This table covers 13 point defects in crystals that contain magnesium. It shows outward shift of the neighbours, defect formation energy, maximum gap near the Fermi level and maximum shift of a host atom. These were computed with r2SCAN+D3(BJ)-ATM, using the unnamed plane-wave code.

| crystal | crystal structure | defect | mean outward shift of neighbours (Å) | defect formation energy (eV) | max. gap near the Fermi level (eV) | max. shift of a host atom (Å) |
|---|---|---|---|---|---|---|
| MgCdSeS | P3m1 | Se-on-S antisite, cell of 36 atoms | 0.087 | 0.36 | 2.02 | 0.10 |
| MgBe2As2 | P-3m1 | Be-on-Mg antisite, cell of 45 atoms | -0.018 | 2.04 | 0.84 | 0.11 |
| MgGa2GeN4 | I-4 | Ge-on-Ga antisite (site 1 of 2), cell of 40 atoms | -0.059 | 2.52 | 2.37 | 0.06 |
| MgTe | rock salt | Te vacancy, cell of 53 atoms | 0.092 | 3.51 | 0.98 | 0.09 |
| Mg2Zn4Te5Se | P3m1 | Te vacancy (site 4 of 5), cell of 35 atoms | -0.127 | 3.59 | 1.41 | 1.09 |
| Mg2BiSb3O12 | Cmm2 | O vacancy (site 2 of 6), cell of 35 atoms | 0.019 | 4.08 | 0.60 | 0.26 |
| Mg4ZnHgSe2S4 | Cm | Mg vacancy (site 3 of 4), cell of 23 atoms | 0.241 | 4.84 | 1.40 | 0.83 |
| Mg2ZnCdO4 | Pmm2 | O vacancy (site 1 of 4), cell of 31 atoms | -0.019 | 5.17 | 2.03 | 0.31 |
| Mg2ZnO3 | P-3m1 | Zn vacancy, cell of 23 atoms | 0.080 | 6.13 | 4.25 | 0.10 |
| Mg5Zn2O7 | C2/m | O vacancy (next to 5 Mg and 1 Zn), cell of 55 atoms | -0.018 | 6.62 | 2.76 | 0.47 |
| MgSiO3 | R3c | Si-on-Mg antisite, cell of 40 atoms | 0.055 | 6.66 | 3.56 | 0.21 |
| Sr2MgWO6 | I4/m | Mg vacancy, cell of 39 atoms | 0.058 | 10.21 | 3.44 | 0.12 |
| MgZnSi2N4 | Pc | Si vacancy (site 1 of 2), cell of 31 atoms | 0.264 | 11.52 | 2.43 | 0.31 |

Crystals with a higher defect formation energy mostly have a larger maximum gap near the Fermi level as well. The O vacancy in Mg2BiSb3O12 and the Se-on-S antisite in MgCdSeS are one exception. The defect formation energy of the O vacancy in Mg2BiSb3O12 is higher (4.08 eV against 0.36 eV). But its maximum gap near the Fermi level is smaller (0.60 eV against 2.02 eV).

The same happens with the Mg vacancy in Mg4ZnHgSe2S4 and the Ge-on-Ga antisite in MgGa2GeN4. Here the Mg vacancy in Mg4ZnHgSe2S4 has a higher defect formation energy of 4.84 eV, while the Ge-on-Ga antisite in MgGa2GeN4 has 2.52 eV. Still, the maximum gap near the Fermi level of the Mg vacancy in Mg4ZnHgSe2S4 is smaller: 1.40 eV, compared with 2.37 eV for the Ge-on-Ga antisite in MgGa2GeN4. 6 crystals here contain oxygen. Their mean maximum gap near the Fermi level is 2.77 eV. For the others, it is 1.64 eV. The largest maximum gap near the Fermi level in the table belongs to the Zn vacancy in Mg2ZnO3. The smallest belongs to the O vacancy in Mg2BiSb3O12.